### Calculated formation energy and band gap of crystals of space group C2 that contain sulfur

We calculate the formation energy and band gap of 12 crystals of space group C2 that contain sulfur with PBE+D3(BJ), using GPAW, and collect the values in the table below.

| crystal | formation energy (eV/atom) | band gap (eV) |
|---|---|---|
| Te2S | -0.0443 | 0.48 |
| InPTe2S2 | -0.1401 | 0.24 |
| TeS2 | -0.0506 | 0.88 |
| ZnCdAs2S6 | -0.3055 | 1.51 |
| ZrHf2Ti2S10 | -1.5726 | 0.26 |
| Li3AlGa2S6 | -1.0083 | 1.67 |
| ZnCdP2S6 | -0.5121 | 1.97 |
| PtSeS | -0.4078 | 0.00 |
| AlPTe2S2 | -0.2706 | 0.45 |
| Se5S | -0.0026 | 0.67 |
| SeS5 | -0.0638 | 1.54 |
| NiPSeS2 | -0.2624 | 0.00 |

We find no clear connection between the formation energy and the band gap of these crystals.

Calculations of this kind do not show whether all of these crystals can be made, and some of them exist only on paper.